Each row is one of 8 sheets that contain vanadium. The work function, net spin moment per atom and mean nearest-neighbour distance come from calculations with PBEsol. The program was GPAW.

```
crystal	work function (eV)	net moment per atom (μB)	mean nearest-neighbour distance (Å)
VWTe4	4.9	0.09	2.6710
VCl3	5.7	0.50	2.3536
VPtSe2S2	5.3	0.19	2.4141
Zr2TiVSe8	5.4	0.09	2.5522
HfTiV2O8	6.1	0.17	1.9597
Hf3VS8	5.9	0.08	2.4504
Hf3VSe7S	5.5	0.10	2.5610
V3SnS8	5.7	0.23	2.3828
```

Of all the crystals here, HfTiV2O8 has the largest work function: 6.1 eV. At the other end sits VWTe4, with 4.9 eV. Here work function and mean nearest-neighbour distance mostly move in opposite directions. A larger work function usually comes with a smaller mean nearest-neighbour distance. Hf3VSe7S and VPtSe2S2 break the pattern. With 5.5 eV against 5.3 eV, Hf3VSe7S has the larger work function. Its mean nearest-neighbour distance of 2.5610 Å is larger than the 2.4141 Å of VPtSe2S2. Split the table in two. The 3 crystals that contain hafnium have a mean work function of 5.8 eV. The others have a mean of 5.4 eV.